Below you will find 10 crystals of two elements, together with their formation energy and mean nearest-neighbour distance. These numbers were calculated using Quantum ESPRESSO 7.5 and PBEsol.

```
crystal           formation energy (eV/atom)  mean nearest-neighbour distance (Å)
ZrO2 (P3_121)                          -3.17                               1.9545
NbO2 (I4_1/amd)                        -2.62                               2.0031
Si5C (I-4m2)                            0.23                               2.1587
MnFe (R-3m)                             0.03                               2.4250
NbNi3 (I4/mmm)                         -0.32                               2.5380
CoPt (WC type)                         -0.02                               2.6108
Ti3Mo5 (C2/m)                          -0.10                               2.6471
Ti2Sn (P6_3/mmc)                       -0.41                               2.7332
Li3Cd (Fm-3m)                          -0.17                               2.8460
Ca2In (Pnma)                           -0.40                               3.2429
```

The formation energy ranges from -3.17 eV/atom for ZrO2 up to 0.23 eV/atom for Si5C. For these crystals, the formation energy and the mean nearest-neighbour distance do not appear to be related in any clear way.